Table: work function and density of states near the Fermi level of sheets that contain selenium

The table lists work function and density of states near the Fermi level for 13 sheets that contain selenium, calculated with PBE in CP2K.

```
crystal,work function (eV),DOS within 0.2 eV of the Fermi level (states/eV per atom)
CoSe,4.2,0.912
NbWSe3S,5.5,0.638
NbWSe4,5.3,0.577
TiWSe4,5.5,0.527
NbSnSe4,5.6,0.495
ReWSe4,4.2,0.425
Hf3NbSe8,5.2,0.382
GaSbTe2Se,5.0,0.368
ScNbTe2Se2,5.0,0.357
ScTaTe2Se2,5.0,0.271
WTeSe,4.6,0.253
TiSnSe3S,5.8,0.201
Cd3GeTeSe2S,4.4,0.181
```

Knowing the density of states near the Fermi level of a crystal here says little about its work function.